**Calculated basal-plane lattice thermal conductivity at 300 K and density of crystals of space group P-4m2**

For 6 crystals of space group P-4m2, the basal-plane lattice thermal conductivity at 300 K and density were computed with PET-OMat-S, using UPET. The results are given in the table.

| crystal | basal-plane lattice thermal conductivity at 300 K (W/(m K)) | density (g/cm³) |
|---|---|---|
| ScAlN2 | 99 | 3.297 |
| HgCdTe2 | 2 | 6.427 |
| GaBP2 | 77 | 3.716 |
| GaBAs2 | 48 | 5.166 |
| Cd2SeS | 12 | 4.984 |
| AlBN2 | 90 | 3.330 |

Looking at the density column, the largest value is 6.427 g/cm³ for HgCdTe2 and the smallest is 3.297 g/cm³ for ScAlN2. The density and the basal-plane lattice thermal conductivity at 300 K tend to move in opposite directions here: a higher density usually comes with a lower basal-plane lattice thermal conductivity at 300 K. Compare GaBAs2 with Cd2SeS. Although GaBAs2 has the higher density (5.166 g/cm³ versus 4.984 g/cm³), its basal-plane lattice thermal conductivity at 300 K of 48 W/(m K) is higher than the 12 W/(m K) of Cd2SeS.